**Formation energy and density of states near the Fermi level of crystals that contain indium**

For 8 crystals that contain indium we calculated the formation energy and density of states near the Fermi level with PBE, using VASP. The results are collected in the table below. The mean atomic mass given in the table is derived from the composition alone and is not a result of the calculations.

```
crystal,formation energy (eV/atom),DOS within 0.2 eV of the Fermi level (states/eV per atom),mean atomic mass (u)
La6MgIn (Cm),-0.145,1.37,121.57
MgIn5 (P-62m),-0.011,0.50,99.73
In2CuSn (P4/mmm),0.086,0.45,102.97
In2Bi (P6_3/mmc),0.001,0.43,146.21
In4Cu (Ccce),0.018,0.39,104.57
In3Ag5 (P-3m1),0.060,0.35,110.48
Zn3In (Pmm2),0.109,0.34,77.74
Ga2In3Sb4N (R3m),0.068,0.14,98.50
```

Of the crystals considered, La6MgIn has the highest density of states near the Fermi level, at 1.37 states/eV per atom, whereas Ga2In3Sb4N, at 0.14 states/eV per atom, has the lowest. A higher formation energy is, on the whole, accompanied by a lower density of states near the Fermi level. This tendency is not without exceptions. In2CuSn has a higher formation energy than In4Cu (0.086 eV/atom against 0.018 eV/atom), yet its density of states near the Fermi level is higher (0.45 states/eV per atom against 0.39 states/eV per atom).